### Project table of crystals that contain niobium with density and minimum direct gap

This table holds the density and minimum direct gap for 10 crystals that contain niobium. None of it is measured: the numbers were computed with PBE, using Quantum ESPRESSO.

```json
[
  {"crystal": "TaNbTl6O8 (Amm2)", "density (g/cm³)": 7.923, "minimum direct gap (eV)": 1.2},
  {"crystal": "KNbO3 (Amm2)", "density (g/cm³)": 4.456, "minimum direct gap (eV)": 3.1},
  {"crystal": "TaNbSe5 (Pmn2_1)", "density (g/cm³)": 4.334, "minimum direct gap (eV)": 0.7},
  {"crystal": "Nb3Ga3N8 (Pm)", "density (g/cm³)": 4.963, "minimum direct gap (eV)": 2.0},
  {"crystal": "Nb2O5 (I4/mmm)", "density (g/cm³)": 3.294, "minimum direct gap (eV)": 1.1},
  {"crystal": "Sr2ScNbO6 (P4/mmm)", "density (g/cm³)": 5.014, "minimum direct gap (eV)": 1.0},
  {"crystal": "NaLiNb2S6 (R3)", "density (g/cm³)": 3.226, "minimum direct gap (eV)": 1.1},
  {"crystal": "LiNbO3 (R-3c)", "density (g/cm³)": 4.518, "minimum direct gap (eV)": 2.6},
  {"crystal": "KNaNb2O6 (R3)", "density (g/cm³)": 3.944, "minimum direct gap (eV)": 4.0},
  {"crystal": "CsNbO3 (cubic perovskite)", "density (g/cm³)": 6.387, "minimum direct gap (eV)": 1.4}
]
```

No crystal in the table has a density above that of TaNbTl6O8 (7.923 g/cm³) or below that of NaLiNb2S6 (3.226 g/cm³). Knowing the density of a crystal here does not tell you much about its minimum direct gap.